### Table: longitudinal speed of sound, estimated Vickers hardness, formation energy and transverse speed of sound, crystals of space group Pm

Calculated longitudinal speed of sound, estimated Vickers hardness, formation energy and transverse speed of sound for 11 crystals of space group Pm (PET-OMat-S, UPET 0.3.1).

| crystal | longitudinal speed of sound (km/s) | estimated Vickers hardness (GPa) | formation energy (eV/atom) | transverse speed of sound (km/s) |
|---|---|---|---|---|
| AlGaB2N4 | 9.78 | 19 | −0.722 | 5.5 |
| Ge5SnN8 | 6.70 | 10 | −0.007 | 3.6 |
| Al4SbAs2P | 5.65 | 5 | −0.404 | 3.2 |
| AlGa2As2N | 5.44 | 7 | −0.304 | 3.1 |
| Al6Sb4AsP | 5.02 | 5 | −0.242 | 2.8 |
| Al2Ga4Sb3P3 | 4.85 | 5 | −0.238 | 2.8 |
| Al3Ga2In3As6P2 | 4.88 | 5 | −0.353 | 2.8 |
| Al2GaIn3As6 | 4.47 | 5 | −0.309 | 2.5 |
| In2B2AsP3 | 4.60 | 4 | 0.215 | 2.4 |
| GaIn3As2N2 | 4.46 | 5 | 0.011 | 2.3 |
| In4SbAs2P | 3.85 | 4 | −0.175 | 2.1 |

Range of transverse speed of sound: from 2.1 km/s for In4SbAs2P up to 5.5 km/s for AlGaB2N4. In crystals whose longitudinal speed of sound is higher, the transverse speed of sound is mostly higher.

Against the trend, In2B2AsP3 has a transverse speed of sound of 2.4 km/s, lower than the 2.5 km/s of Al2GaIn3As6, even though its longitudinal speed of sound of 4.60 km/s is higher than the 4.47 km/s of Al2GaIn3As6. Taking only the 8 crystals that contain arsenic gives a mean transverse speed of sound of 2.6 km/s. All other entries give 4.0 km/s.